Band gaps for a set of crystals that contain arsenic

The table lists band gaps for 7 crystals that contain arsenic, calculated with TPSS in VASP. Relaxation of the structures had been done earlier, with LDA. The mean atomic mass is taken from the formula, not computed. Whether each of these crystals can actually be made is not settled by such calculations, and some are purely hypothetical.

| crystal | structure | mean atomic mass (u) | band gap (eV) |
|---|---|---|---|
| Al4InSbAs4 | Imm2 | 64.42 | 1.086 |
| BaCdAsF | P4/nmm | 85.92 | 1.052 |
| YAlGa2As4 | Pm | 69.38 | 0.658 |
| Ga2InAs2P | P3m1 | 72.51 | 0.359 |
| Ga2InSbAs2 | P3m1 | 87.64 | 0.000 |
| In4As3N | Pmm2 | 87.26 | 0.000 |
| Sn2AsI | R-3m | 109.81 | 0.000 |

In this table, a larger band gap usually comes with a lower mean atomic mass. The tendency fails for BaCdAsF compared with YAlGa2As4. Its band gap is larger (1.052 eV against 0.658 eV), but its mean atomic mass is higher (85.92 u against 69.38 u).